Calculations with r2SCAN-L in VASP give the effective hole mass and mean nearest-neighbour distance shown here. The set holds 12 crystals of four elements. The calculations do not give the mean atomic mass. It follows directly from the formula.

```
crystal	mean atomic mass (u)	hole mass (mₑ)	mean nearest-neighbour distance (Å)
SiGeSn2O8 (I-4m2)	39	2.859	1.760
Mg2ScCuS4 (I-42m)	36	2.134	2.380
Ti2SiGeO8 (I-4m2)	27	2.096	1.734
AlCd2AgS4 (I-42m)	61	1.368	2.368
HfTi2SiC4 (P3m1)	44	1.213	1.988
AlAg2BSe4 (I-4)	71	0.829	2.273
AlAu2BSe4 (I-4)	93	0.768	2.266
AlGaInN3 (I4mm)	42	0.749	2.001
Na2AlBSe4 (I-4)	50	0.559	2.326
MgGeAsP (I2_12_12_1)	51	0.264	2.420
AlGaCu2Te4 (I-4)	92	0.246	2.599
Ga2CdSiAs4 (I-42m)	72	0.105	2.428
```

In most cases, the effective hole mass is smaller when the mean atomic mass is higher. This is a tendency, not a law. Not every crystal fits. AlCd2AgS4 has a higher mean atomic mass than AlGaInN3 (61 u against 42 u), but a larger effective hole mass (1.368 mₑ against 0.749 mₑ). Group the crystals by whether they contain gallium. There are 3 that do, with a mean effective hole mass of 0.367 mₑ. The others have a mean of 1.343 mₑ. Compare the two ends. SiGeSn2O8 shows the largest effective hole mass, 2.859 mₑ. Ga2CdSiAs4 shows the smallest effective hole mass, 0.105 mₑ.

Calculations of this kind do not show whether all of these crystals can be made. Some exist only on paper.